### Band gap and electron affinity for films with (001) faces

Calculated values (SCAN, VASP 6.6.1) of the band gap and electron affinity are listed for 17 films with (001) faces. Before these calculations, the structures had been relaxed with PBEsol.

\begin{tabular}{lrrrr}
\hline
crystal & crystal structure & film & band gap (eV) & electron affinity (eV) \\
\hline
TaAlTeO3(001) & – & 10 Å, Te at the surface & 0.232 & 4.33 \\
YNbO4(001) & P2/c & 5.3 Å & 4.580 & 3.00 \\
NaCl(001) & rock salt & 5.6 Å & 5.929 & 1.25 \\
LaNbO4(001) & I4\_1/a & 11.5 Å & 4.317 & 2.87 \\
ZrO2(001) & – & 8 Å, O at the surface & 4.382 & 3.07 \\
SnTe(001) & rock salt & 9.4 Å & 0.160 & 3.88 \\
RbBr(001) & rock salt & 13.6 Å & 4.954 & 1.18 \\
GeO2(001) & Pbcn & 9.6 Å & 2.881 & 5.11 \\
NaF(001) & rock salt & 11.6 Å & 6.576 & 0.65 \\
PbSe(001) & rock salt & 12.2 Å & 1.120 & 3.43 \\
SnO2(001) & rutile & 9.6 Å & 1.068 & 5.88 \\
ZrGeO4(001) & I4\_1/a & 10.5 Å & 4.404 & 3.51 \\
KF(001) & rock salt & 15.9 Å & 6.069 & 0.33 \\
PbTe(001) & rock salt & 12.9 Å & 1.150 & 3.49 \\
MgO(001) & rock salt & 6.3 Å & 4.073 & 1.42 \\
MgTa2O6(001) & P4\_2/mnm & 18.4 Å & 3.051 & 4.75 \\
LiBr(001) & rock salt & 13.5 Å & 5.822 & 1.09 \\
\hline
\end{tabular}

The electron affinity tends to be smaller where the band gap is larger. GeO2(001) and SnTe(001) go against this. GeO2(001) has the larger band gap (2.881 eV against 0.160 eV), yet its electron affinity is larger: 5.11 eV against 3.88 eV. Range of the electron affinity: from 0.33 eV for KF(001) to 5.88 eV for SnO2(001). Average electron affinity of the 9 crystals that contain oxygen: 3.77 eV. Of the others: 1.91 eV.